Calculated maximum atomic spin moment and maximum gap near the Fermi level of point defects in crystals that contain yttrium

The table lists the calculated maximum atomic spin moment and maximum gap near the Fermi level of 8 point defects in crystals that contain yttrium. All values were obtained with r2SCAN+rVV10 in the unnamed code. Structural relaxation was done in advance, with r2SCAN.

| crystal | crystal structure | defect | max. spin moment of an atom (μB) | max. gap near the Fermi level (eV) |
|---|---|---|---|---|
| YScTa2O8 | P2 | Zr-doped, cell of 48 atoms | 0.06 | 4.6 |
| YScSiO5 | C2 | Y interstitial, cell of 33 atoms | 0.38 | 4.0 |
| LaYNb2O8 | C2 | 10% Zr | 0.24 | 4.0 |
| Y2Si2O7 | P2_1/m | Sb-doped, cell of 44 atoms | 0.18 | 2.9 |
| Y2TaNbO8 | C2 | N-doped, cell of 24 atoms | 0.58 | 2.4 |
| YAlGa4N6 | Cm | Ga vacancy (site 2 of 2), cell of 35 atoms | 0.57 | 1.3 |
| YN | P6_3/mmc | Si-doped, cell of 48 atoms | 0.31 | 0.6 |
| YSc3AlN5 | Cm | N interstitial, cell of 51 atoms | 0.14 | 0.2 |

Of all entries, Zr-doped YScTa2O8 has the largest maximum gap near the Fermi level (4.6 eV) and the N interstitial in YSc3AlN5 the smallest maximum gap near the Fermi level (0.2 eV). The maximum atomic spin moment and the maximum gap near the Fermi level appear unrelated in these data. The mean maximum gap near the Fermi level is 3.6 eV among the 5 crystals that contain oxygen and 0.7 eV among the others.